### Minimum optical phonon frequency, mean nearest-neighbour distance and maximum zone-centre phonon frequency without LO shift calculated for crystals that contain selenium

Calculated values of the minimum optical phonon frequency, mean nearest-neighbour distance and maximum zone-centre phonon frequency without LO shift for 13 crystals that contain selenium are summarized below. The calculations used PET-OMat-S as implemented in UPET.

```json
[
  {"crystal": "MnCrSeS (P3m1)", "min. optical phonon at Γ (cm⁻¹)": 136.7, "mean nearest-neighbour distance (Å)": 2.510, "max. phonon at Γ, no LO shift (cm⁻¹)": 250.6},
  {"crystal": "Gd2SeO2 (P-3m1)", "min. optical phonon at Γ (cm⁻¹)": 97.6, "mean nearest-neighbour distance (Å)": 2.462, "max. phonon at Γ, no LO shift (cm⁻¹)": 415.7},
  {"crystal": "Sc2NiSe4 (spinel)", "min. optical phonon at Γ (cm⁻¹)": 62.5, "mean nearest-neighbour distance (Å)": 2.485, "max. phonon at Γ, no LO shift (cm⁻¹)": 272.6},
  {"crystal": "CaScBiTe2Se2 (P2/m)", "min. optical phonon at Γ (cm⁻¹)": 47.4, "mean nearest-neighbour distance (Å)": 2.855, "max. phonon at Γ, no LO shift (cm⁻¹)": 214.9},
  {"crystal": "Bi2Sb2Te3Se3 (Cm)", "min. optical phonon at Γ (cm⁻¹)": 33.1, "mean nearest-neighbour distance (Å)": 2.942, "max. phonon at Γ, no LO shift (cm⁻¹)": 173.3},
  {"crystal": "CdPbTeSe (Pmm2)", "min. optical phonon at Γ (cm⁻¹)": 30.1, "mean nearest-neighbour distance (Å)": 2.831, "max. phonon at Γ, no LO shift (cm⁻¹)": 142.2},
  {"crystal": "ZnHg2SeS2 (Imm2)", "min. optical phonon at Γ (cm⁻¹)": 28.1, "mean nearest-neighbour distance (Å)": 2.461, "max. phonon at Γ, no LO shift (cm⁻¹)": 284.8},
  {"crystal": "Ge4Se5S3 (C2)", "min. optical phonon at Γ (cm⁻¹)": 27.4, "mean nearest-neighbour distance (Å)": 2.316, "max. phonon at Γ, no LO shift (cm⁻¹)": 364.0},
  {"crystal": "SrHfSb2Se2 (P4mm)", "min. optical phonon at Γ (cm⁻¹)": -37.4, "mean nearest-neighbour distance (Å)": 2.894, "max. phonon at Γ, no LO shift (cm⁻¹)": 174.7},
  {"crystal": "Cd2Pb3Se2S3 (R3m)", "min. optical phonon at Γ (cm⁻¹)": -44.2, "mean nearest-neighbour distance (Å)": 2.902, "max. phonon at Γ, no LO shift (cm⁻¹)": 224.7},
  {"crystal": "AlGaSe3 (C2/m)", "min. optical phonon at Γ (cm⁻¹)": -64.0, "mean nearest-neighbour distance (Å)": 2.466, "max. phonon at Γ, no LO shift (cm⁻¹)": 313.5},
  {"crystal": "Ge4PbTe3Se2 (I4mm)", "min. optical phonon at Γ (cm⁻¹)": -102.1, "mean nearest-neighbour distance (Å)": 2.775, "max. phonon at Γ, no LO shift (cm⁻¹)": 200.0},
  {"crystal": "InGeSbSe4 (I-4m2)", "min. optical phonon at Γ (cm⁻¹)": -151.6, "mean nearest-neighbour distance (Å)": 2.742, "max. phonon at Γ, no LO shift (cm⁻¹)": 183.4}
]
```

Of all entries, Bi2Sb2Te3Se3 shows the largest mean nearest-neighbour distance and Ge4Se5S3 the smallest, at 2.942 Å and 2.316 Å respectively. In general, the mean nearest-neighbour distance is smaller where the maximum zone-centre phonon frequency without LO shift is higher, with some exceptions. An example that departs from the trend is Cd2Pb3Se2S3. Its maximum zone-centre phonon frequency without LO shift of 224.7 cm⁻¹ lies above the 142.2 cm⁻¹ of CdPbTeSe, yet its mean nearest-neighbour distance is larger: 2.902 Å against 2.831 Å.

Where a phonon frequency in the table is negative, it should be read as an imaginary frequency. This means that the structure is not stable in the form considered.